## Table of band gap, effective hole mass and effective electron mass for crystals that contain selenium

We calculated the band gap, effective hole mass and effective electron mass of 11 crystals that contain selenium with optB88-vdW, using VASP 6.6.1, and collected the results in the table below. For the structures, we relied on a prior relaxation with r2SCAN. We list the mean atomic mass for reference. It is taken from the formula rather than computed.

```
crystal,structure,mean atomic mass (u),band gap (eV),hole mass (mₑ),electron mass (mₑ)
K3NaSe2O6,P-3,32.85,4.419,2.25,1.36
Mg2PbSe2S,Cmc2_1,74.30,2.152,1.12,0.97
Li2In2SeS3,C2,52.33,1.960,0.57,0.28
Mg2HgSe2S,Cmc2_1,73.20,1.521,0.44,0.18
Y2Se3,Immm,82.95,1.324,0.38,0.43
Al2CuPSe2,I-4m2,51.07,1.058,0.46,0.22
MgZnCd2Se4,Cm,78.80,0.951,0.25,0.10
Al4Cu2AsPSe4,C222,54.73,0.909,0.40,0.18
Cd6SeS5,Cm,76.14,0.849,0.24,0.10
Al2CuAsSe2,I-4m2,58.40,0.777,0.34,0.14
ZrHf2SnSe8,I-42m,99.89,0.502,0.45,0.62
```

On the whole, the effective electron mass goes up with the effective hole mass: where the effective hole mass is larger, the effective electron mass is mostly larger too. One exception is Li2In2SeS3 compared with ZrHf2SnSe8: Li2In2SeS3 has the larger effective hole mass of the two (0.57 mₑ against 0.45 mₑ), yet its effective electron mass is smaller (0.28 mₑ against 0.62 mₑ).